The table below lists the change in volume per atom and maximum gap near the Fermi level of 9 point defects in crystals that contain yttrium, calculated with r2SCAN in VASP.

```
crystal   crystal structure                      defect  change in volume (%)  max. gap near the Fermi level (eV)
Y3Sc4N7                C2/m                     14.3% O                 −0.93                               0.671
Y2TeO2               I4/mmm                      10% Pb                  2.76                               1.627
LuYTa2O8                 C2  Hf-doped, cell of 24 atoms                  0.41                               4.396
YN                rock salt                    12.5% Zr                 −3.02                               0.374
YScN2                P4/mmm   O-doped, cell of 32 atoms                 −0.30                               0.462
YTaO4                  C2/c                      25% Ti                 −3.66                               2.663
NaYS2                  R-3m                    14.3% Cd                 −0.79                               2.641
YBi2ClO4             P4/mmm  Br-doped, cell of 32 atoms                  1.09                               1.804
Y3Au3Sb4              I-43d                    8.33% Hg                  0.65                               0.696
```

Of all entries, Y2TeO2 with 10% Pb has the largest change in volume per atom at 2.76 %, while YTaO4 with 25% Ti has the smallest at −3.66 %. No clear relation between maximum gap near the Fermi level and change in volume per atom shows up in this table. Similar maximum gap near the Fermi level does not guarantee similar change in volume per atom: YTaO4 with 25% Ti (2.663 eV, −3.66 %) and NaYS2 with 14.3% Cd (2.641 eV, −0.79 %) are a case in point.